Data for crystals that contain aluminium: minimum direct gap and effective hole mass

The table below lists the minimum direct gap and effective hole mass of 6 crystals that contain aluminium, as I calculated them with optB88-vdW in CP2K. The structures used here were relaxed beforehand with PBEsol. The mean atomic mass is listed for reference and follows from the formula alone.

| crystal | structure | minimum direct gap (eV) | mean atomic mass (u) | hole mass (mₑ) |
|---|---|---|---|---|
| Al5Sb3As2 | I-4m2 | 0.92 | 65.0 | 0.203 |
| Al2GaInBN5 | R3m | 1.14 | 31.9 | 0.670 |
| Al2GaAs3 | Imm2 | 1.36 | 58.1 | 0.187 |
| Al5As2P3 | I-4m2 | 1.82 | 37.8 | 0.341 |
| Al5InP6 | P31m | 2.28 | 36.3 | 0.404 |
| LiAlO2 | P4_12_12 | 4.81 | 16.5 | 2.568 |

Of the crystals listed, LiAlO2 has the largest minimum direct gap (4.81 eV) and Al5Sb3As2 the smallest minimum direct gap (0.92 eV). Where the mean atomic mass is higher, the minimum direct gap tends to be smaller.

One deviation concerns Al5As2P3 and Al2GaInBN5: with 37.8 u against 31.9 u, Al5As2P3 has the higher mean atomic mass, yet its minimum direct gap, 1.82 eV, is larger than the 1.14 eV of Al2GaInBN5. I split the table into the 3 crystals that contain arsenic and the others. The mean minimum direct gap is 1.37 eV for the first group and 2.74 eV for the second.